Below are mean nearest-neighbour distance, maximum zone-centre phonon frequency without LO shift and bulk modulus of 8 crystals of space group R-3m. All values were calculated with PET-MAD-S 1.6+D3(BJ) in UPET.

| crystal | mean nearest-neighbour distance (Å) | max. phonon at Γ, no LO shift (cm⁻¹) | bulk modulus (GPa) |
|---|---|---|---|
| SrPbI2F2 | 2.8503 | 241 | 21.19 |
| YSc3Al4N8 | 2.1086 | 762 | 214.22 |
| NaAsF4 | 2.1528 | 440 | 68.21 |
| Si3Ge3N8 | 1.8706 | 946 | 275.31 |
| YSc2Al2N5 | 2.1641 | 745 | 208.29 |
| YSc2InN4 | 2.2857 | 661 | 183.20 |
| RbYF4 | 2.3135 | 462 | 58.38 |
| LiBiBr4 | 2.8817 | 228 | 31.25 |

Bulk modulus spans from 21.19 GPa for SrPbI2F2 to 275.31 GPa for Si3Ge3N8. Crystals with a higher maximum zone-centre phonon frequency without LO shift mostly have a higher bulk modulus, with some exceptions. One exception: the maximum zone-centre phonon frequency without LO shift of SrPbI2F2 is higher than that of LiBiBr4, 241 cm⁻¹ against 228 cm⁻¹, yet its bulk modulus, 21.19 GPa, is lower than 31.25 GPa. Crystals that contain nitrogen (4 of them) average 220.25 GPa in bulk modulus. The others average 44.76 GPa.